Here 10 crystals of two elements are set out with their minimum direct gap and effective electron mass. None of these figures is measured: each was computed with PBE in FLEUR. It should be borne in mind that the atomic positions and cell shapes come from a prior relaxation with PBEsol.

```
crystal              minimum direct gap (eV)  electron mass (mₑ)
ZrO2 (P4_2/nmc)                         4.17               0.786
ZrO2 (fluorite)                         3.85               0.784
KF (rock salt)                          6.29               0.543
MgF2 (fluorite)                         7.15               0.498
BaF2 (fluorite)                         7.01               0.488
MgS (rock salt)                         3.83               0.349
BAs (zinc blende)                       3.28               0.295
Na2S (antifluorite)                     2.54               0.291
MgSe (rock salt)                        2.61               0.290
SnO2 (I4_1/amd)                         1.95               0.221
```

Crystals with a larger effective electron mass tend, on the whole, to have a larger minimum direct gap as well. Compare ZrO2 (P4_2/nmc) with MgF2: ZrO2 (P4_2/nmc) has the larger effective electron mass, 0.786 mₑ as against 0.498 mₑ, and yet its minimum direct gap (4.17 eV) is smaller than that of MgF2 (7.15 eV). At one end of the range of minimum direct gaps stands MgF2, with 7.15 eV. At the other end is SnO2, with 1.95 eV. Averaged over the 3 crystals that contain fluorine, the minimum direct gap comes to 6.82 eV, compared with 3.18 eV for the rest.